The following 7 crystals of three elements are shown with band gap and maximum atomic spin moment. The calculations used HSE06 and were run in VASP. The geometries come from an earlier relaxation with r2SCAN. Unlike the other values, the mean atomic mass follows directly from the formula.

```
crystal  structure  mean atomic mass (u)  band gap (eV)  max. spin moment of an atom (μB)
ZrMnO3         R-3                  38.8           4.50                               4.6
CsMnBi      P4/nmm                 132.3           1.12                               4.4
RbFeF4      P4/mmm                  36.2           4.77                               4.3
FePO4       P3_121                  25.1           3.99                               4.2
VCrF6          R-3                  27.1           3.66                               2.9
Ti3WO8        C2/m                  38.0           0.00                               1.0
BaMo2O6      P-31m                  47.2           0.00                               1.0
```

Where the maximum atomic spin moment is larger, the band gap is mostly larger as well. This does not hold for CsMnBi and FePO4. CsMnBi has the larger maximum atomic spin moment of the two, 4.4 μB against 4.2 μB. Its band gap of 1.12 eV is smaller than the 3.99 eV of FePO4.